**Crystals that contain palladium compared by maximum atomic spin moment, degree of spin polarisation near the Fermi level and density of states near the Fermi level**

For 6 crystals that contain palladium, the following table gives the maximum atomic spin moment, degree of spin polarisation near the Fermi level and density of states near the Fermi level as calculated with PBE in VASP.

| crystal | structure | max. spin moment of an atom (μB) | degree of spin polarisation (%) | DOS within 0.2 eV of the Fermi level (states/eV per atom) |
|---|---|---|---|---|
| MnPd | R-3m | 3.767 | 55.1 | 0.72 |
| MnFe2CoPd2 | P2/m | 3.568 | 64.2 | 0.84 |
| Zn2FePd | P4/mmm | 2.376 | 47.4 | 0.49 |
| CoPd2Pt | Cm | 2.081 | 55.0 | 1.14 |
| Co2Pd | I4/mmm | 1.778 | 64.0 | 0.91 |
| CoPdRu2Si2 | P-6m2 | 0.129 | 6.3 | 1.06 |

- No crystal here goes above the maximum atomic spin moment of MnPd, which is 3.767 μB, or below that of CoPdRu2Si2, which is 0.129 μB.
- A higher density of states near the Fermi level mostly goes with a smaller maximum atomic spin moment in this table, although the trend is not strict.
- Not every crystal fits, though. MnPd has a higher density of states near the Fermi level than Zn2FePd (0.72 states/eV per atom against 0.49 states/eV per atom), yet a larger maximum atomic spin moment (3.767 μB against 2.376 μB).